Table of maximum atomic spin moments for crystals that contain copper

For 14 crystals that contain copper, the maximum atomic spin moments given here were calculated with PBE, using VASP 6.6.1. The mean atomic mass is taken from the formula of each crystal, not from the calculations.

\begin{tabular}{lrrr}
\hline
crystal & structure & max. spin moment of an atom (μB) & mean atomic mass (u) \\
\hline
CuSeO4 & Cmcm & 0.64 & 34.42 \\
AlInCu2F8 & Immm & 0.07 & 35.07 \\
ScCr2CuS4 & P4/mmm & 1.07 & 42.59 \\
Mn6Zn2Cu5 & I-42m & 3.00 & 59.86 \\
CoNiCu & Imm2 & 1.69 & 60.39 \\
Co4NiCu3 & P2 & 1.67 & 60.63 \\
CoNiCu2 & P2/m & 1.70 & 61.18 \\
CoCu & Cmme & 1.73 & 61.24 \\
Ni7Cu19Rh2 & P4mm & 0.66 & 65.14 \\
YCoCu & Imma & 0.75 & 70.46 \\
InCoCu4 & Cmc2\_1 & 1.47 & 71.32 \\
La2Ni5Cu5 & Pmmm & 0.00 & 74.08 \\
Ni3Cu7Sn3 & P6\_3 & 0.00 & 75.16 \\
CoCu6Pt & P4/mmm & 1.50 & 79.41 \\
\hline
\end{tabular}

Mn6Zn2Cu5 and CoNiCu differ little in mean atomic mass (59.86 u and 60.39 u) but clearly in maximum atomic spin moment (3.00 μB and 1.69 μB). No clear connection between the mean atomic mass and the maximum atomic spin moment can be seen among these crystals.